Crystals that contain oxygen: computed band gap and mean nearest-neighbour distance

For 8 crystals that contain oxygen, the band gap and mean nearest-neighbour distance were obtained from LDA calculations carried out in SIESTA 5.4.2, and the results are compiled below. Unlike the other quantities, the mean atomic mass is fixed by the chemical formula and requires no calculation.

| crystal | band gap (eV) | mean nearest-neighbour distance (Å) | mean atomic mass (u) |
|---|---|---|---|
| MoO3 (Cmcm) | 0.000 | 1.797 | 35.99 |
| HfGeO4 (I4_1/a) | 4.056 | 1.839 | 52.52 |
| ZrHfO4 (P2_1/m) | 4.093 | 2.062 | 55.62 |
| BaSrTi2O6 (R3m) | 1.835 | 2.084 | 41.67 |
| SrPdO2 (P4/mmm) | 0.000 | 2.153 | 56.51 |
| ZrSnO3 (cubic perovskite) | 1.711 | 2.222 | 51.59 |
| CdHgO2 (P4/mmm) | 0.000 | 2.355 | 86.25 |
| BiBrO (P4/nmm) | 1.948 | 2.607 | 101.63 |

- The largest mean nearest-neighbour distance is found for BiBrO (2.607 Å), the smallest for MoO3 (1.797 Å).
- A larger mean nearest-neighbour distance is generally accompanied by a higher mean atomic mass, although the trend is not strict.
- This tendency is not followed by BaSrTi2O6 and HfGeO4. Although the mean nearest-neighbour distance of BaSrTi2O6 is larger (2.084 Å against 1.839 Å), its mean atomic mass of 41.67 u is lower than the 52.52 u of HfGeO4.